### Computed distance to the site's neighbours and change in volume per atom for bismuth-doped crystals

The table that follows gathers 10 bismuth-doped crystals together with their distance to the site's neighbours and change in volume per atom. The values are not measured but calculated, with PET-OMat-S+D3(BJ) as implemented in UPET 0.3.1.

| crystal | crystal structure | defect | mean distance to neighbours (Å) | change in volume (%) |
|---|---|---|---|---|
| Ga2SnI6 | R3 | Bi-doped, cell of 36 atoms | 3.14 | -0.242 |
| ZrTiS4 | P-3m1 | Bi-doped, cell of 24 atoms | 2.67 | 4.761 |
| ZrS2 | CdI2 type | Bi-doped, cell of 27 atoms | 2.73 | 2.165 |
| InAg2BSe4 | I-4 | Bi-doped, cell of 32 atoms | 2.38 | 0.487 |
| MgGa2GeN4 | Pmm2 | Bi-doped, +2% biaxial strain in the (001) plane, cell of 32 atoms | 2.20 | 2.657 |
| PtI2 | P-1 | Bi-doped, cell of 36 atoms | 3.02 | 2.876 |
| InAs | Imm2 | Bi-doped, +3% biaxial strain in the (110) plane, cell of 32 atoms | 2.90 | 0.933 |
| HfSe2 | CdI2 type | Bi-doped, cell of 27 atoms | 2.86 | 2.266 |
| Y2Si2O7 | P2_1/m | Bi-doped, cell of 44 atoms | 2.31 | 1.560 |
| Zn5HgTe4Se2 | P3m1 | Bi-doped, cell of 36 atoms | 2.74 | 1.683 |

No crystal in the table exceeds Bi-doped ZrTiS4 in change in volume per atom (4.761 %), and none falls below Bi-doped Ga2SnI6 (-0.242 %). Between change in volume per atom and distance to the site's neighbours the table shows no evident connection.